Calculated density, formation energy and volume per atom of crystals of space group P6_3/mmc that contain aluminium

Calculations with PET-OMat-S in UPET give the density, formation energy and volume per atom for the 16 crystals of space group P6_3/mmc that contain aluminium in the table below.

| crystal | density (g/cm³) | formation energy (eV/atom) | volume per atom (Å³) |
|---|---|---|---|
| Al3Ag | 4.2 | 0.17 | 18.464 |
| Ce3Al | 7.2 | -0.15 | 25.882 |
| La3Al | 5.9 | -0.20 | 31.213 |
| Ti3Al | 4.2 | -0.28 | 16.738 |
| AlAu2 | 13.7 | -0.28 | 16.946 |
| LuAl3 | 5.6 | -0.36 | 18.869 |
| GdAlCu | 6.7 | -0.37 | 20.318 |
| HfAl2 | 7.4 | -0.44 | 17.306 |
| TiAlAu | 9.1 | -0.53 | 16.468 |
| Ta2AlC | 11.4 | -0.56 | 14.537 |
| Zr3Al3C5 | 5.1 | -0.61 | 12.286 |
| AlCuS2 | 3.4 | -0.72 | 18.862 |
| Zr3AlC2 | 5.6 | -0.80 | 16.008 |
| Ti3AlC2 | 4.2 | -0.81 | 12.773 |
| TiAlPt | 9.7 | -0.92 | 15.477 |
| Ti4AlN3 | 4.7 | -1.50 | 11.428 |

The volume per atom is largest for La3Al, at 31.213 Å³, and smallest for Ti4AlN3, at 11.428 Å³. Crystals with a larger volume per atom mostly have a higher formation energy as well.

AlCuS2 and Ti3Al go against the tendency. Although the volume per atom of AlCuS2 is larger (18.862 Å³ versus 16.738 Å³), its formation energy is lower than that of Ti3Al (-0.72 eV/atom versus -0.28 eV/atom). The same kind of exception appears with GdAlCu and Al3Ag. Here GdAlCu is the one with the larger volume per atom, 20.318 Å³ as opposed to 18.464 Å³, yet the formation energy of GdAlCu, -0.37 eV/atom, is lower than the 0.17 eV/atom found for Al3Ag. The mean volume per atom is 13.901 Å³ for the 4 crystals that contain carbon and 18.998 Å³ for all the others.